Computed mean nearest-neighbour distance and work function for films that contain platinum

Collected here are the mean nearest-neighbour distance and work function of 7 films that contain platinum. None of the values is taken from experiment, since each was obtained in a PBEsol calculation with CP2K.

```
crystal       crystal structure                    film  mean nearest-neighbour distance (Å)  work function (eV)
TiPtSi2(010)             Pmn2_1                  16.4 Å                                2.502                4.08
PtGe2(010)                 Pnnm                  15.5 Å                                2.503                4.42
AlPt(110)             CsCl type                   8.6 Å                                2.580                4.78
NiPtSi2(100)             Pmn2_1                   5.2 Å                                2.302                4.78
PtSi(001)                  Pnma                   5.9 Å                                2.412                4.78
PtIrGe2(100)             Pmn2_1                   9.1 Å                                2.465                4.90
PtRu2(10-10)                  –  7 Å, Pt at the surface                                2.611                5.67
```

Of all the crystals listed, PtRu2(10-10) shows the largest mean nearest-neighbour distance (2.611 Å) and NiPtSi2(100) the smallest (2.302 Å). Sorting the crystals by mean nearest-neighbour distance does not bring their work function into any recognizable order.